Summary of net spin moment per atom and volume per atom for crystals of space group I4/m

This memo reports the net spin moment per atom and volume per atom of 16 crystals of space group I4/m. All values were calculated with PBE using VASP 6.6.1.

\begin{tabular}{lrr}
\hline
crystal & net moment per atom (μB) & volume per atom (Å³) \\
\hline
V9CoB6 & 0.1 & 10.1 \\
Ca2VAsO6 & 0.2 & 11.1 \\
Fe8Ni4As5 & 0.9 & 12.5 \\
TiRuPb2O6 & 0.2 & 12.5 \\
NiWPb2O6 & 0.2 & 12.9 \\
Sr2CuTeO6 & 0.1 & 13.1 \\
Sr2ZrRuO6 & 0.2 & 13.3 \\
Nb5Ni4P4 & 0.0 & 13.6 \\
Na4RhO4 & 0.3 & 13.9 \\
Na4IrO4 & 0.3 & 14.0 \\
Ta5Ni4Si4 & 0.0 & 14.0 \\
Nb5Ni4Cu4 & 0.0 & 14.2 \\
BaNi8As4 & 0.0 & 15.1 \\
Hf9Mn8Ni3 & 0.4 & 15.4 \\
Ti2Cr2FeBi2 & 0.6 & 18.3 \\
BaFe2S4 & 0.0 & 22.1 \\
\hline
\end{tabular}

The largest volume per atom in the table belongs to BaFe2S4 (22.1 Å³). The smallest belongs to V9CoB6 (10.1 Å³). The values of net spin moment per atom do not follow those of volume per atom in any recognizable pattern here. A mean volume per atom of 17.6 Å³ is obtained for the 3 crystals that contain iron, against 13.3 Å³ for all others. Despite closely similar values of volume per atom (15.1 Å³ for BaNi8As4, 15.4 Å³ for Hf9Mn8Ni3), the net spin moment per atom is 0.0 μB for BaNi8As4 and 0.4 μB for Hf9Mn8Ni3.